# Longitudinal speed of sound, formation energy and estimated Vickers hardness across a set of crystals of space group Cm

This table collects calculated values for 16 crystals of space group Cm. The properties shown are longitudinal speed of sound, formation energy and estimated Vickers hardness, and every value comes from PET-OMAD-S+D3(BJ) calculations in UPET 0.3.1.

```
crystal	longitudinal speed of sound (km/s)	formation energy (eV/atom)	estimated Vickers hardness (GPa)
Ge3C5	8.478	0.67	22.92
Al3GaB2N6	10.301	-1.15	21.30
AlGa5N6	7.568	-0.83	15.57
Al4GaInN6	8.204	-1.12	14.22
Ga6SbAsP4	5.210	-0.29	6.41
Al4Ga2AsP5	6.539	-0.44	6.35
Al5GaAs2P4	6.460	-0.43	5.88
Al6SbAsP4	6.458	-0.39	5.79
Al3Ga2InAs3P3	5.455	-0.33	5.49
Ga5SbAs4	4.519	-0.22	5.46
Al5GaSb2P4	5.767	-0.29	5.14
Al5In2As6P	5.132	-0.30	4.94
AlGaInAs3	4.588	-0.24	4.64
Ga2In2SbAsP2	4.324	-0.12	4.12
AlGaInSb3	3.937	-0.02	3.60
Al2GaIn3Sb6	3.861	0.00	3.56
```

- There is a tendency in the table: where the formation energy is higher, the longitudinal speed of sound is usually lower. It is a tendency, not a strict law, so some crystals may not follow it.
- One exception is given by Ge3C5 and Al5In2As6P, with values of formation energy of 0.67 eV/atom and -0.30 eV/atom and values of longitudinal speed of sound of 8.478 km/s and 5.132 km/s. Here the crystal with the higher formation energy, Ge3C5, has the higher longitudinal speed of sound.
- If we pick out the 3 crystals that contain nitrogen, their mean formation energy comes to -1.03 eV/atom. The others have a mean formation energy of -0.18 eV/atom.

We should add that whether every one of these crystals can be made is not something these calculations reveal. Some of them are only on paper.